The 9 crystals of space group C2/m in the table are listed with their density of states near the Fermi level and formation energy. These were obtained from calculations with r2SCAN in the unnamed code.

```
crystal,DOS within 0.2 eV of the Fermi level (states/eV per atom),formation energy (eV/atom)
Cu5Ir,0.54,0.05
NbRu4Mo,1.14,0.12
TaW2Si6,0.23,-0.33
TaV2MoC4,0.44,-0.45
CoMo2S4,0.38,-0.74
Zr2Cr2ReW,0.51,-0.09
Hf2V2WMo,1.10,-0.12
Ni2Cu5,0.49,0.03
CoW7,0.46,0.11
```

- In most cases, a crystal whose density of states near the Fermi level is higher also has a higher formation energy.
- An exception: Hf2V2WMo, with a higher density of states near the Fermi level than CoW7 (1.10 states/eV per atom against 0.46 states/eV per atom), has a formation energy of -0.12 eV/atom, which is lower than the 0.11 eV/atom of CoW7.
- Averaged over the 4 crystals that contain molybdenum, the density of states near the Fermi level is 0.77 states/eV per atom. Averaged over the others, it is 0.45 states/eV per atom.